Consider the following 17 crystals of space group Cmcm. Their bulk modulus and transverse speed of sound were calculated using UPET 0.3.1 at the PET-MAD-S 1.6 level, and the results are given in the table. The mean atomic mass column is obtained from the formula alone, not from the computed results.

\begin{tabular}{lrrr}
\hline
crystal & bulk modulus (GPa) & transverse speed of sound (km/s) & mean atomic mass (u) \\
\hline
TaSbO5 & 203.5 & 3.6 & 54.7 \\
NaMgF3 & 72.6 & 3.5 & 20.9 \\
GaWB & 230.8 & 3.4 & 88.1 \\
Ti3Ru & 141.6 & 3.1 & 61.2 \\
Hf3AlC & 125.7 & 2.8 & 114.9 \\
NbCu & 164.6 & 2.2 & 78.2 \\
K4SbP2 & 20.4 & 2.2 & 48.6 \\
Cd2SnF6 & 97.8 & 2.1 & 50.8 \\
Na2AgAs & 28.9 & 2.0 & 57.2 \\
Na2AgSb & 24.3 & 1.9 & 68.9 \\
GaSb & 36.8 & 1.8 & 95.7 \\
Zn2InN & 74.4 & 1.8 & 64.9 \\
CsSrCl3 & 19.0 & 1.7 & 65.4 \\
CsLi2Cl3 & 12.2 & 1.6 & 42.2 \\
RbPbI3 & 16.0 & 1.2 & 134.7 \\
Cs2LiBi & 10.1 & 1.2 & 120.4 \\
TlCl & 18.3 & 1.0 & 119.9 \\
\hline
\end{tabular}

The bulk modulus and the transverse speed of sound broadly rise together: the crystals with a higher bulk modulus are, for the most part, those with a higher transverse speed of sound. Compare Zn2InN with K4SbP2: Zn2InN has the higher bulk modulus, 74.4 GPa as against 20.4 GPa, and yet its transverse speed of sound (1.8 km/s) is lower than that of K4SbP2 (2.2 km/s). The highest bulk modulus in the table belongs to GaWB, at 230.8 GPa, and the lowest to Cs2LiBi, at 10.1 GPa.